**Calculated mean nearest-neighbour distance and surface energy for films with (110) faces that contain molybdenum**

Listed below are 14 films with (110) faces that contain molybdenum together with their mean nearest-neighbour distance and surface energy. The values come from EAM calculations performed in LAMMPS.

<table>
<tr><th>crystal</th><th>crystal structure</th><th>film</th><th>mean nearest-neighbour distance (Å)</th><th>surface energy (J/m²)</th></tr>
<tr><td>TiNiWMo(110)</td><td>F-43m</td><td>8.7 Å</td><td>2.645</td><td>1.93</td></tr>
<tr><td>TiFe2Mo(110)</td><td>P4/mmm</td><td>4.2 Å</td><td>2.556</td><td>1.98</td></tr>
<tr><td>TiTa4Mo5(110)</td><td>P4/mmm</td><td>6.8 Å</td><td>2.745</td><td>2.07</td></tr>
<tr><td>TiMo8(110)</td><td>I4/mmm</td><td>13.3 Å</td><td>2.718</td><td>2.21</td></tr>
<tr><td>Ta3Co2Mo(110)</td><td>Fmm2</td><td>6.4 Å</td><td>2.569</td><td>2.26</td></tr>
<tr><td>TaWMo2(110)</td><td>Heusler</td><td>6.7 Å</td><td>2.726</td><td>2.29</td></tr>
<tr><td>WMo2(110)</td><td>I4/mmm</td><td>6.6 Å</td><td>2.705</td><td>2.32</td></tr>
<tr><td>WMo(110)</td><td>CsCl type</td><td>13.5 Å</td><td>2.722</td><td>2.39</td></tr>
<tr><td>W4Mo3(110)</td><td>I4/mmm</td><td>11.1 Å</td><td>2.715</td><td>2.41</td></tr>
<tr><td>W3Mo2(110)</td><td>I4/mmm</td><td>6.7 Å</td><td>2.713</td><td>2.41</td></tr>
<tr><td>TiMo4(110)</td><td>I4/m</td><td>15.0 Å</td><td>2.721</td><td>2.60</td></tr>
<tr><td>Ta2W2Mo3(110)</td><td>C2/m</td><td>13.1 Å</td><td>2.712</td><td>2.61</td></tr>
<tr><td>TaWMo(110)</td><td>Fmm2</td><td>3.9 Å</td><td>2.629</td><td>2.67</td></tr>
<tr><td>W6Mo(110)</td><td>C2/m</td><td>8.7 Å</td><td>2.692</td><td>2.82</td></tr>
</table>

Comparing the surface energy with the mean nearest-neighbour distance across the table reveals no consistent pattern.